This table holds 9 single layers. The minimum direct gap and effective electron mass shown for each were calculated with PBEsol in GPAW.

| crystal | minimum direct gap (eV) | electron mass (mₑ) |
|---|---|---|
| ZnPbCl6 | 1.800 | 1.4 |
| Ba3ICl5 | 4.984 | 0.5 |
| CdSnTe2 | 1.254 | 0.3 |
| ZrTiSn2Se8 | 0.498 | 1.0 |
| Pb3ICl5 | 2.798 | 0.4 |
| In2Sb2Te2SeS3 | 1.260 | 0.6 |
| SbCl3 | 2.808 | 0.7 |
| CaH2O2 | 3.746 | 0.7 |
| Ta2BiSbS4O4 | 2.114 | 0.5 |

No crystal in the table has an effective electron mass above that of ZnPbCl6 (1.4 mₑ) or below that of CdSnTe2 (0.3 mₑ). In this table, effective electron mass and minimum direct gap are not related in any clear way.